### Crystals of space group Cm: band gaps

Calculation setup: PBEsol+D3(BJ), code GPAW. The table gives band gaps for 10 crystals of space group Cm. The structures had been relaxed with PBEsol beforehand. Mean atomic mass is fixed by composition and is listed for reference, not as a result.

```
crystal,band gap (eV),mean atomic mass (u)
Ca4TeSe3,2.5,66
MgZnO2,1.9,30
AlB3As2P2,0.0,34
Cd3HgS4,0.6,83
Cu2SnS3,0.0,57
Ga2In4Sb2AsP3,0.0,84
Cd10TeSe8S,0.3,96
Zn10TeSe8S,0.9,72
Hg10TeSe8S,0.0,140
Mg3Cd3Te5Se,1.4,94
```

For Zn10TeSe8S 0.9 eV, Cd10TeSe8S 0.3 eV, Hg10TeSe8S 0.0 eV, where one element moves down its group, each step gives a smaller value of band gap. Knowing the mean atomic mass of a crystal here tells you little about its band gap. Splitting the table, the 5 crystals that contain sulfur average 0.4 eV in band gap, against 1.2 eV for all others.